Results for crystals of space group Pmmm that contain oxygen: effective electron mass and effective hole mass

The table lists effective electron mass and effective hole mass for 10 crystals of space group Pmmm that contain oxygen, calculated with PBEsol in VASP.

| crystal | electron mass (mₑ) | hole mass (mₑ) |
|---|---|---|
| Sr4ZrTi3O12 | 0.603 | 1.3 |
| HfSnO4 | 0.307 | 1.7 |
| HfSiGe2O8 | 0.340 | 1.8 |
| HfSiGeSnO8 | 0.314 | 1.9 |
| Hf3GeO8 | 0.350 | 2.0 |
| Ti3GeO8 | 0.609 | 2.0 |
| Zr3GeO8 | 0.361 | 2.1 |
| HfTi2SiO8 | 0.888 | 2.3 |
| ZrSiO4 | 0.624 | 2.3 |
| ZrTi3O8 | 0.919 | 2.3 |

There is a tendency for the effective electron mass to be larger in crystals whose effective hole mass is larger. The tendency does not hold for HfSiGeSnO8 and Sr4ZrTi3O12. The effective hole mass of HfSiGeSnO8 is larger, at 1.9 mₑ against 1.3 mₑ, but its effective electron mass is smaller: 0.314 mₑ against 0.603 mₑ. The effective electron mass ranges from 0.307 mₑ for HfSnO4 up to 0.919 mₑ for ZrTi3O8.